## Table of gap between filled and empty levels and change in volume per atom for aluminium-doped crystals

For 8 aluminium-doped crystals, the gap between filled and empty levels and change in volume per atom were calculated with PBE using VASP 6.6.1, and the results are given below.

| crystal | crystal structure | defect | gap between filled and empty levels (eV) | change in volume (%) |
|---|---|---|---|---|
| MgPb2SeS2 | Immm | Al-doped, cell of 30 atoms | 0.0 | -0.857 |
| Zn5SeS4 | I-4 | Al-doped, cell of 30 atoms | 0.0 | 1.687 |
| Mg2SiO4 | spinel | Al-doped, cell of 56 atoms | 0.0 | 1.078 |
| MgCdTe2 | R3m | Al-doped, cell of 28 atoms | 0.0 | -0.174 |
| HfSnSe2S2 | C2 | Al-doped, cell of 30 atoms | 0.5 | -0.951 |
| In2CdO4 | spinel | Al-doped, cell of 28 atoms | 0.9 | -3.474 |
| Y2ScInN4 | I-4m2 | Al-doped, cell of 32 atoms | 1.0 | -1.325 |
| YSc2In2N5 | R-3m | Al-doped, cell of 30 atoms | 1.3 | -2.303 |

A mean gap between filled and empty levels of 1.1 eV holds for the 3 crystals that contain indium, and a mean of 0.1 eV for all others. As a tendency, change in volume per atom and gap between filled and empty levels move in opposite directions across these crystals. Compare Al-doped Y2ScInN4 and Al-doped In2CdO4: the change in volume per atom is -1.325 % for Al-doped Y2ScInN4 and -3.474 % for Al-doped In2CdO4, yet the gap between filled and empty levels of Al-doped Y2ScInN4, 1.0 eV, is larger than that of Al-doped In2CdO4, 0.9 eV.